## Calculated mean nearest-neighbour distance and density for crystals of four elements

We calculated the mean nearest-neighbour distance and density of 11 crystals of four elements with revPBE, using Quantum ESPRESSO 7.5. The results are collected in the table. We did not compute the mean atomic mass. It was obtained from the chemical formula.

```json
[
  {"crystal": "AlGa2InP4 (P-42m)", "mean nearest-neighbour distance (Å)": 2.424, "mean atomic mass (u)": 50.6, "density (g/cm³)": 3.7},
  {"crystal": "ScSnSe2I (I-4m2)", "mean nearest-neighbour distance (Å)": 2.810, "mean atomic mass (u)": 89.7, "density (g/cm³)": 4.2},
  {"crystal": "ScGa2InO6 (Cm)", "mean nearest-neighbour distance (Å)": 1.962, "mean atomic mass (u)": 39.5, "density (g/cm³)": 5.2},
  {"crystal": "Al2GaInO6 (R3)", "mean nearest-neighbour distance (Å)": 1.946, "mean atomic mass (u)": 33.5, "density (g/cm³)": 5.4},
  {"crystal": "TiAlMoC (P-3m1)", "mean nearest-neighbour distance (Å)": 2.285, "mean atomic mass (u)": 45.7, "density (g/cm³)": 5.5},
  {"crystal": "TaAlGe2O6 (P4/mmm)", "mean nearest-neighbour distance (Å)": 2.038, "mean atomic mass (u)": 44.9, "density (g/cm³)": 6.3},
  {"crystal": "Ba2ZnMoO6 (Fm-3m)", "mean nearest-neighbour distance (Å)": 2.160, "mean atomic mass (u)": 53.2, "density (g/cm³)": 6.3},
  {"crystal": "Ba2ZnTeO6 (Fm-3m)", "mean nearest-neighbour distance (Å)": 2.191, "mean atomic mass (u)": 56.4, "density (g/cm³)": 6.5},
  {"crystal": "TaAlSn2O6 (P4/mmm)", "mean nearest-neighbour distance (Å)": 2.094, "mean atomic mass (u)": 54.1, "density (g/cm³)": 7.2},
  {"crystal": "Hf2TiC2N (P3m1)", "mean nearest-neighbour distance (Å)": 2.247, "mean atomic mass (u)": 73.8, "density (g/cm³)": 10.5},
  {"crystal": "Hf2NbC2N (P3m1)", "mean nearest-neighbour distance (Å)": 2.265, "mean atomic mass (u)": 81.3, "density (g/cm³)": 11.2}
]
```

- The mean nearest-neighbour distance ranged from 1.946 Å for Al2GaInO6 to 2.810 Å for ScSnSe2I.
- There was a general trend in the table for the mean atomic mass to be higher when the mean nearest-neighbour distance was larger.
- AlGa2InP4 and Ba2ZnTeO6 went against the tendency. The mean nearest-neighbour distance was larger for AlGa2InP4 (2.424 Å) than for Ba2ZnTeO6 (2.191 Å), while the mean atomic mass of AlGa2InP4 (50.6 u) was lower than that of Ba2ZnTeO6 (56.4 u).
- The mean nearest-neighbour distance hardly separated TiAlMoC (2.285 Å) from Hf2NbC2N (2.265 Å). The mean atomic mass did: 45.7 u for TiAlMoC, 81.3 u for Hf2NbC2N.